Lattice parameter b, formation energy and volume per atom of crystals of space group P2/m that contain nitrogen

Below, 11 crystals of space group P2/m that contain nitrogen with their lattice parameter b, formation energy and volume per atom, each value calculated at the PET-MAD-S 1.6 level in UPET.

```
crystal    b (Å)  formation energy (eV/atom)  volume per atom (Å³)
Y6ScInN8    3.42                     -1.7622                 14.03
Y6ScGaN8    3.38                     -1.7409                 13.66
Y6ScAlN8    3.36                     -1.8466                 13.52
Y2ScAlN4    3.26                     -1.7394                 12.29
ScInN2      3.24                     -1.0677                 11.93
YSc4AlN6    3.18                     -1.9460                 11.43
ZrNb2N3     3.18                     -1.3960                 11.27
Sc5GaN6     3.14                     -1.8707                 11.00
Hf3Mo3CN5   3.11                     -1.0014                 10.98
ScGaN2      3.09                     -1.1838                 10.40
NbMo3N4     2.87                     -0.6864                 10.21
```

Volume per atom ranges from 10.21 Å³ for NbMo3N4 to 14.03 Å³ for Y6ScInN8. There is a positive tendency between volume per atom and lattice parameter b. Where the volume per atom is larger, the lattice parameter b is mostly larger too.